### A comparison of electron affinity and ionisation energy in films that contain carbon

This section looks at 12 films that contain carbon. For each of them, the electron affinity and ionisation energy were calculated with r2SCAN, using the unnamed plane-wave code. Before these calculations, the crystal structures were relaxed with PBEsol, which is another method.

| crystal | crystal structure | film | electron affinity (eV) | ionisation energy (eV) |
|---|---|---|---|---|
| VTl2CS(11-20) | P-6m2 | 3.5 Å | 3.0 | 3.7 |
| TaSiC2(11-20) | P3m1 | 6.4 Å | 4.0 | 4.2 |
| W2CO(11-20) | P3m1 | 7.3 Å | 4.4 | 4.5 |
| GeSn3C2(11-20) | P3m1 | 7.5 Å | 4.2 | 4.6 |
| Si3GeSnC3(11-20) | R3m | 8.4 Å | 4.5 | 4.6 |
| Ge7C(010) | Cm | 9.5 Å | 4.6 | 4.6 |
| MoGeC2(11-20) | P3m1 | 6.4 Å | 4.7 | 4.7 |
| SiGe2C(11-20) | P3m1 | 5.3 Å | 4.8 | 4.9 |
| Si5Ge4C(100) | Imm2 | 7.5 Å | 4.9 | 4.9 |
| Si2GeC(100) | Pmn2_1 | 10.1 Å | 4.7 | 5.1 |
| Si5Ge3C2(010) | Cm | 3.5 Å | 4.4 | 5.1 |
| Si9C(11-20) | R3m | 3.7 Å | 4.6 | 5.3 |

Crystals with a higher ionisation energy mostly have a larger electron affinity as well, although this is a tendency and not a strict rule. An exception is Si5Ge3C2(010): its ionisation energy is higher than that of MoGeC2(11-20) (5.1 eV against 4.7 eV), yet its electron affinity is smaller (4.4 eV against 4.7 eV).

Another case that does not fit is the comparison of Si9C(11-20) with SiGe2C(11-20). Here Si9C(11-20) reaches a higher ionisation energy of 5.3 eV, compared with 4.9 eV for SiGe2C(11-20), and yet its electron affinity of 4.6 eV is smaller than the 4.8 eV of SiGe2C(11-20). The highest ionisation energy is found for Si9C(11-20) and the lowest for VTl2CS(11-20), with values of 5.3 eV and 3.7 eV. Taking only the 7 crystals that contain silicon, the mean ionisation energy comes out as 4.9 eV, compared with 4.4 eV for the remaining ones.